Listed are 13 crystals of two elements together with their Fermi velocity, volume per atom and formation energy. The values were calculated in VASP with PBEsol.

| crystal | structure | mean Fermi velocity (×10⁵ m/s) | volume per atom (Å³) | formation energy (eV/atom) |
|---|---|---|---|---|
| LaIn | CsCl type | 3.32 | 29.54 | -0.531 |
| CrSe | wurtzite | 3.17 | 23.33 | -0.010 |
| GaIn2 | Fmmm | 12.18 | 23.01 | 0.026 |
| ZnTe | NiAs type | 5.71 | 22.89 | -0.142 |
| AgSe3 | P4/mmm | 10.89 | 21.31 | 0.105 |
| AuPd | NiAs type | 3.30 | 18.58 | 0.406 |
| TaAl | WC type | 5.80 | 16.83 | -0.179 |
| Ag3Au | Fm-3m | 12.83 | 16.81 | -0.006 |
| AlAg3 | Fm-3m | 13.39 | 16.26 | -0.071 |
| TiMo | C2/m | 3.55 | 15.72 | 0.077 |
| W3Mo | Cmmm | 7.36 | 15.63 | -0.001 |
| TcN | NiAs type | 5.82 | 9.37 | -0.125 |
| HfH2 | fluorite | 2.86 | 8.50 | -0.577 |

At the upper end of the volume per atom values stands LaIn, with 29.54 Å³. At the lower end stands HfH2, with 8.50 Å³. The formation energy does not appear to follow the volume per atom in any systematic way for the crystals listed here.